The table lists 17 crystals that contain aluminium with their mean nearest-neighbour distance and band gap, calculated with PBE+D4 in CP2K.

<table>
<tr><th>crystal</th><th>structure</th><th>mean nearest-neighbour distance (Å)</th><th>band gap (eV)</th></tr>
<tr><td>AlB3P4</td><td>Pmm2</td><td>1.9101</td><td>0.30</td></tr>
<tr><td>Al3Ga2P5</td><td>I-4m2</td><td>2.3549</td><td>1.59</td></tr>
<tr><td>AlGa7As7P</td><td>Cm</td><td>2.4329</td><td>0.62</td></tr>
<tr><td>NaAlCuS3</td><td>Imm2</td><td>2.3325</td><td>0.00</td></tr>
<tr><td>AlGa2Sb3</td><td>P6_3mc</td><td>2.6587</td><td>0.23</td></tr>
<tr><td>AlGa2In3Sb6</td><td>P31m</td><td>2.7147</td><td>0.00</td></tr>
<tr><td>LiAl</td><td>Fd-3m</td><td>2.7240</td><td>0.00</td></tr>
<tr><td>Al2GaInN4</td><td>Pm</td><td>1.9237</td><td>1.69</td></tr>
<tr><td>Al3GaSb3P</td><td>Amm2</td><td>2.5193</td><td>0.20</td></tr>
<tr><td>Al2In2AsP3</td><td>Pmm2</td><td>2.4306</td><td>1.29</td></tr>
<tr><td>Al2O3</td><td>R-3c</td><td>1.8618</td><td>6.10</td></tr>
<tr><td>Al3Ga2InP6</td><td>Cm</td><td>2.3692</td><td>1.47</td></tr>
<tr><td>Al2SeS</td><td>R3m</td><td>2.3838</td><td>1.12</td></tr>
<tr><td>AlInSbAs</td><td>Pmm2</td><td>2.5880</td><td>0.18</td></tr>
<tr><td>AlB3As4</td><td>Pmm2</td><td>2.0114</td><td>0.19</td></tr>
<tr><td>Al2O3</td><td>R3m</td><td>1.8672</td><td>4.17</td></tr>
<tr><td>MgAl3</td><td>Cmmm</td><td>2.8940</td><td>0.00</td></tr>
</table>

Among these crystals, Al2O3 (R-3c) has the smallest mean nearest-neighbour distance, 1.8618 Å, while that of MgAl3 is largest, 2.8940 Å. A larger band gap tends to go with a smaller mean nearest-neighbour distance in this table. The tendency does not hold for AlGa2Sb3 and NaAlCuS3. Although AlGa2Sb3 has the larger band gap, 0.23 eV compared with 0.00 eV, its mean nearest-neighbour distance of 2.6587 Å is larger than the 2.3325 Å of NaAlCuS3.